For 7 crystals of space group C2/m, minimum direct gap, mean nearest-neighbour distance and minimum optical phonon frequency were computed with optB88-vdW, using SIESTA 5.4.2, and are collected below.

```
crystal  minimum direct gap (eV)  mean nearest-neighbour distance (Å)  min. optical phonon at Γ (cm⁻¹)
AgBiCl4                     1.32                                 2.75                            21.98
InCuCl4                     0.47                                 2.56                            10.84
PtSnS4                      1.18                                 2.47                            93.52
Mg3ZnO4                     3.63                                 2.12                           161.08
LiCuO2                      0.55                                 1.93                           172.48
InCuBr4                     0.36                                 2.71                            37.22
LiBiCl4                     2.73                                 2.64                            65.63
```

Range of mean nearest-neighbour distance: from 1.93 Å for LiCuO2 up to 2.75 Å for AgBiCl4. On the whole, mean nearest-neighbour distance and minimum optical phonon frequency move in opposite directions. Where the mean nearest-neighbour distance is larger, the minimum optical phonon frequency is mostly lower. An exception is InCuBr4 against InCuCl4. Its mean nearest-neighbour distance is larger (2.71 Å against 2.56 Å), yet its minimum optical phonon frequency is higher (37.22 cm⁻¹ against 10.84 cm⁻¹).